# Crystals of space group R-3c and their formation energy, minimum direct gap, lattice parameter a and density

Below you'll find the formation energy, minimum direct gap, lattice parameter a and density of 11 crystals of space group R-3c. Everything was calculated in SIESTA at the WC level.

```
crystal  formation energy (eV/atom)  minimum direct gap (eV)  a (Å)  density (g/cm³)
Rh2O3                        -0.810                     0.87  5.137              8.0
In2O3                        -1.610                     0.98  5.568              7.1
Ga2O3                        -1.937                     2.66  5.043              6.3
AlBiO3                       -2.210                     2.56  5.377              8.7
SrSnO3                       -2.310                     1.80  5.806              6.2
ScInO3                       -2.573                     1.80  5.523              5.6
Al2O3                        -3.120                     5.93  4.794              3.9
SrTiO3                       -3.378                     1.92  5.518              5.1
SrZrO3                       -3.482                     3.68  5.825              5.4
SrHfO3                       -3.568                     4.09  5.782              7.7
YScO3                        -3.680                     3.72  5.620              4.9
```

The range of minimum direct gap runs from 0.87 eV for Rh2O3 up to 5.93 eV for Al2O3. Formation energy and minimum direct gap mostly pull in opposite directions in this table.

One exception is Ga2O3 against ScInO3: Ga2O3 has the higher formation energy (-1.937 eV/atom versus -2.573 eV/atom), but its minimum direct gap is larger, 2.66 eV versus 1.80 eV. Minimum direct gap decreases step by step as one element moves down its group: Al2O3 5.93 eV, Ga2O3 2.66 eV, In2O3 0.98 eV.